**The mean nearest-neighbour distance and formation energy of crystals that contain gallium**

The values in the table below are the mean nearest-neighbour distance and formation energy of 11 crystals that contain gallium, calculated with PBE using VASP 6.6.1. The mean atomic mass is listed only for reference, since it follows from the formula rather than from the calculations.

```
crystal             mean atomic mass (u)  mean nearest-neighbour distance (Å)  formation energy (eV/atom)
GaInO3 (Cm)                           47                                1.977                       -1.62
Nb3Al2GaN8 (Pm)                       37                                1.913                       -0.86
Al3GaIn2N6 (P3m1)                     39                                1.952                       -0.65
Sr2Ta2GaIr4 (C2/m)                   153                                2.672                       -0.47
Al5Ga3As8 (P3m1)                      59                                2.482                       -0.43
AlGa2Sb2P (P3m1)                      73                                2.536                       -0.19
Ga4Sb3P (Amm2)                        84                                2.547                       -0.17
GaInSb2 (Pmn2_1)                     107                                2.732                       -0.13
Ga2AuPb2 (Aea2)                      150                                2.823                       -0.05
GaIn3N4 (Pm)                          59                                2.075                       -0.01
GaSi3 (Fm-3m)                         38                                2.732                        0.47
```

The mean nearest-neighbour distance follows the formation energy fairly well, in the sense that crystals whose formation energy is higher mostly have a larger mean nearest-neighbour distance too. GaIn3N4 and Sr2Ta2GaIr4 go against the trend. With a formation energy of -0.01 eV/atom, GaIn3N4 lies above Sr2Ta2GaIr4 at -0.47 eV/atom, while its mean nearest-neighbour distance is smaller, at 2.075 Å against 2.672 Å. The formation energy ranges from -1.62 eV/atom for GaInO3 up to 0.47 eV/atom for GaSi3.